Calculated gap between filled and empty levels and maximum atomic spin moment of point defects in crystals that contain oxygen

We calculated the gap between filled and empty levels and maximum atomic spin moment for 19 point defects in crystals that contain oxygen and collected the results in the table below. The method was PBEsol+U, and the program was SIESTA 5.4.2. As a first step, done beforehand, the crystal structures had been relaxed with PBE.

```json
[
  {"crystal": "GaFeSb2O6", "crystal structure": "R3", "defect": "Sn-doped, cell of 30 atoms", "gap between filled and empty levels (eV)": 0.000, "max. spin moment of an atom (μB)": 4.2},
  {"crystal": "NaSr2LaTi4O12", "crystal structure": "P-42m", "defect": "Ti-on-Sr antisite (20-fold site), cell of 40 atoms", "gap between filled and empty levels (eV)": 0.000, "max. spin moment of an atom (μB)": 0.7},
  {"crystal": "ZnCdO2", "crystal structure": "Cm", "defect": "25% Mn, +3% biaxial strain in the (10-10) plane", "gap between filled and empty levels (eV)": 0.000, "max. spin moment of an atom (μB)": 4.6},
  {"crystal": "MgSiO3", "crystal structure": "C2/m", "defect": "Ag-doped, cell of 30 atoms", "gap between filled and empty levels (eV)": 0.000, "max. spin moment of an atom (μB)": 0.4},
  {"crystal": "Mg2Zn2CdO5", "crystal structure": "R3m", "defect": "25% Mn", "gap between filled and empty levels (eV)": 0.000, "max. spin moment of an atom (μB)": 4.6},
  {"crystal": "VCrO4", "crystal structure": "Cmcm", "defect": "25% Mo", "gap between filled and empty levels (eV)": 0.000, "max. spin moment of an atom (μB)": 3.0},
  {"crystal": "SrTiO3", "crystal structure": "cubic perovskite", "defect": "N-doped, cell of 40 atoms", "gap between filled and empty levels (eV)": 0.000, "max. spin moment of an atom (μB)": 0.5},
  {"crystal": "MnNiO3", "crystal structure": "R-3", "defect": "25% Mg", "gap between filled and empty levels (eV)": 0.000, "max. spin moment of an atom (μB)": 3.2},
  {"crystal": "MgTa2O6", "crystal structure": "P4_2/mnm", "defect": "Mo-doped, cell of 36 atoms", "gap between filled and empty levels (eV)": 0.070, "max. spin moment of an atom (μB)": 0.8},
  {"crystal": "AlInCu2O4", "crystal structure": "C2/m", "defect": "12.5% Pd", "gap between filled and empty levels (eV)": 0.113, "max. spin moment of an atom (μB)": 0.4},
  {"crystal": "Mn3Zn2O8", "crystal structure": "P6_3mc", "defect": "O vacancy (next to 3 Mn and 1 Zn), cell of 25 atoms", "gap between filled and empty levels (eV)": 0.249, "max. spin moment of an atom (μB)": 3.7},
  {"crystal": "HfZnFe2O6", "crystal structure": "R3", "defect": "O vacancy (site 2 of 2), cell of 39 atoms", "gap between filled and empty levels (eV)": 0.448, "max. spin moment of an atom (μB)": 4.1},
  {"crystal": "CuScO2", "crystal structure": "R-3m", "defect": "H interstitial, cell of 29 atoms", "gap between filled and empty levels (eV)": 0.477, "max. spin moment of an atom (μB)": 0.2},
  {"crystal": "Ba2MnO3", "crystal structure": "C2/c", "defect": "Ba vacancy (site 1 of 2), cell of 23 atoms", "gap between filled and empty levels (eV)": 0.527, "max. spin moment of an atom (μB)": 4.4},
  {"crystal": "ZrTiO4", "crystal structure": "Pmn2_1", "defect": "V-doped, cell of 24 atoms", "gap between filled and empty levels (eV)": 1.172, "max. spin moment of an atom (μB)": 1.0},
  {"crystal": "NbFeO4", "crystal structure": "I-4m2", "defect": "Mn-doped, cell of 48 atoms", "gap between filled and empty levels (eV)": 1.339, "max. spin moment of an atom (μB)": 4.1},
  {"crystal": "VS2O8", "crystal structure": "R3", "defect": "O vacancy (site 3 of 8), cell of 32 atoms", "gap between filled and empty levels (eV)": 1.370, "max. spin moment of an atom (μB)": 1.1},
  {"crystal": "Mg2Zn3O5", "crystal structure": "R-3m", "defect": "Cu-doped, cell of 40 atoms", "gap between filled and empty levels (eV)": 1.531, "max. spin moment of an atom (μB)": 0.7},
  {"crystal": "NiO", "crystal structure": "R-3m", "defect": "O interstitial, cell of 29 atoms", "gap between filled and empty levels (eV)": 2.895, "max. spin moment of an atom (μB)": 1.6}
]
```

Sorting the crystals by gap between filled and empty levels did not put the maximum atomic spin moment in any clear order.